**Electron affinity, band gap and mean nearest-neighbour distance for a set of single layers**

The table below lists the electron affinity, band gap and mean nearest-neighbour distance of 8 single layers, calculated with r2SCAN in VASP.

```
crystal     electron affinity (eV)  band gap (eV)  mean nearest-neighbour distance (Å)
Zr3TiS8                       5.52           1.13                                2.499
Pt2SnSe6                      4.49           1.26                                2.533
Zr4SeS7                       5.25           1.40                                2.576
WMo2Se6                       3.95           1.54                                2.531
Al6TeSe5                      3.14           2.34                                2.468
Al2In2SeS3                    3.89           2.57                                2.357
MgO                           1.65           3.54                                1.979
InBr3                         4.12           3.56                                2.699
```

- At 5.52 eV, the electron affinity of Zr3TiS8 is the largest listed here. The smallest value, 1.65 eV, is that of MgO.
- Crystals with a larger band gap mostly have a smaller electron affinity.
- For InBr3 (band gap 3.56 eV, electron affinity 4.12 eV) and Al6TeSe5 (band gap 2.34 eV, electron affinity 3.14 eV), the tendency fails: the larger band gap belongs to InBr3, yet its electron affinity is larger.
- The 3 crystals that contain sulfur have a mean electron affinity of 4.89 eV, and the others one of 3.47 eV.
- With band gaps of 3.54 eV and 3.56 eV, MgO and InBr3 are almost alike in this respect, yet their electron affinities of 1.65 eV and 4.12 eV are clearly apart.